Below are the Debye temperature, formation energy, volume per atom and bulk modulus of 19 crystals of space group Cm, all calculated in UPET at the PET-OMat-S level.

| crystal | elastic Debye temperature (K) | formation energy (eV/atom) | volume per atom (Å³) | bulk modulus (GPa) |
|---|---|---|---|---|
| AlInB6N8 | 876 | −0.73 | 8.318 | 196.25 |
| NaLiSi4N6 | 946 | −1.13 | 10.401 | 167.05 |
| Ta2VW3C6 | 573 | −0.21 | 10.661 | 328.96 |
| ZrHf2Ti2N5 | 571 | −1.78 | 11.047 | 255.36 |
| Sc3AlIn2N6 | 649 | −1.03 | 11.552 | 180.25 |
| Ni3RhRu | 454 | 0.05 | 12.047 | 224.04 |
| Hf2SiC3 | 469 | 0.21 | 12.243 | 186.15 |
| Al3GaIn2N6 | 598 | −0.75 | 12.447 | 158.81 |
| Zr7HfC5N3 | 655 | −1.31 | 12.645 | 226.81 |
| Ta3Si5Ge | 465 | −0.35 | 15.043 | 168.16 |
| WMoAs2P2 | 451 | −0.28 | 15.972 | 156.23 |
| ZnGaCuS3 | 354 | −0.64 | 19.507 | 71.90 |
| Si9Ge | 569 | 0.01 | 20.698 | 84.35 |
| Si9Sn | 506 | 0.05 | 21.659 | 78.51 |
| Ga3In3As4P2 | 282 | −0.26 | 25.670 | 55.34 |
| Al3Ga3Sb4As2 | 280 | −0.22 | 27.816 | 50.45 |
| Al3InBi3As | 201 | 0.00 | 32.208 | 42.13 |
| Mg4BeCdTe6 | 194 | −0.71 | 32.565 | 36.92 |
| GaIn3Sb4 | 186 | −0.11 | 34.882 | 36.83 |

NaLiSi4N6 has the highest Debye temperature in the table, 946 K, and GaIn3Sb4 the lowest, 186 K. Where the volume per atom is larger, the Debye temperature tends to be lower. The trend fails for Zr7HfC5N3 against ZrHf2Ti2N5. With the larger volume per atom (12.645 Å³ against 11.047 Å³), Zr7HfC5N3 has the higher Debye temperature (655 K against 571 K).